# Computed Young's modulus and bulk modulus of selected crystals that contain phosphorus

For 17 crystals that contain phosphorus, the Young's modulus and bulk modulus given here were calculated with PET-MAD-S 1.6, using UPET.

```
crystal,structure,Young's modulus (GPa),bulk modulus (GPa)
GaIn3P4,Pm,89.1,68
RuP2,Pnnm,281.5,135
Al4In6SbAs8P,P1,77.4,59
CaPb2P2,P-3m1,36.5,33
In7P3N4,R3m,106.3,95
K2Na2Pb2PN3,Fmm2,32.7,33
Th4As3P,Im-3m,38.2,85
HfTi3P3C,R3m,235.9,162
LiZnP,half-Heusler,130.3,67
GaIn4P5,Imm2,87.0,66
Al2AsP,C2,108.7,73
ZrPN3,Amm2,183.2,178
Al3AsP2,C222,112.0,75
Ta2AsP,Imm2,261.8,171
Al7As6P,R3,102.3,70
In2AsP,R3m,69.1,60
Al4GaSbP4,Cm,105.3,71
```

As a rule, though with some exceptions, the crystals with the higher bulk moduli also have the higher Young's moduli. For Th4As3P (bulk modulus 85 GPa, Young's modulus 38.2 GPa) and LiZnP (bulk modulus 67 GPa, Young's modulus 130.3 GPa), the tendency fails: the higher bulk modulus belongs to Th4As3P, yet its Young's modulus is lower.